Computed formation energy, density, mean nearest-neighbour distance and maximum atomic spin moment for crystals of three elements

Calculations with PBE in VASP yield the formation energy, density, mean nearest-neighbour distance and maximum atomic spin moment of the 10 crystals of three elements in the table.

\begin{tabular}{lrrrr}
\hline
crystal & formation energy (eV/atom) & density (g/cm³) & mean nearest-neighbour distance (Å) & max. spin moment of an atom (μB) \\
\hline
Ni4HCl (P2/m) & 0.1921 & 6.09 & 1.89 & 0.51 \\
TiVO4 (P-42\_1m) & -2.6827 & 4.35 & 1.90 & 0.96 \\
VWO4 (Pc) & -2.0238 & 8.09 & 2.00 & 1.62 \\
Co2NiCu3 (P-3m1) & 0.0528 & 8.91 & 2.50 & 1.64 \\
Cr3In2Fe3 (P-6m2) & 0.2772 & 8.06 & 2.45 & 2.06 \\
Mn3FeGe4 (R3) & -0.1225 & 7.99 & 2.41 & 2.12 \\
CdCo2O3 (P3m1) & -0.7272 & 5.86 & 1.99 & 2.52 \\
Nb2CrN3 (Immm) & -0.8166 & 7.58 & 2.12 & 2.56 \\
MnNi2Sb (Heusler) & -0.1273 & 8.76 & 2.63 & 3.58 \\
Mn2BiCl (P-6m2) & 0.1149 & 6.19 & 2.85 & 4.05 \\
\hline
\end{tabular}

Where the mean nearest-neighbour distance is larger, the maximum atomic spin moment is mostly larger too. The tendency does not hold for Co2NiCu3 and CdCo2O3: the mean nearest-neighbour distance of Co2NiCu3 is larger (2.50 Å against 1.99 Å), but its maximum atomic spin moment, 1.64 μB, is smaller than that of CdCo2O3, 2.52 μB.